Computed minimum direct gap, electron affinity and ionisation energy of films with (110) faces

This table holds calculated minimum direct gap, electron affinity and ionisation energy for 6 films with (110) faces. The calculations used WC and were run in GPAW 26.7.0. For the structures, I used the result of a relaxation with HSE06 done before these runs.

```
crystal       crystal structure    film  minimum direct gap (eV)  electron affinity (eV)  ionisation energy (eV)
SrGeF6(110)               Fm-3m   8.9 Å                     4.35                     3.1                    7.41
AlInP2(110)               I-42d   6.0 Å                     0.72                     4.7                    5.41
SiN2(110)                  Pa-3   7.9 Å                     0.83                     4.8                    5.40
ZnBeTe2(110)              I-42d   8.3 Å                     2.38                     3.0                    5.33
GaAlAs2(110)              I-42d  10.0 Å                     1.21                     4.4                    5.15
Ga2GeTe(110)              I-42d   4.2 Å                     1.28                     3.8                    4.98
```

The electron affinity does not follow the ionisation energy in any clear way here.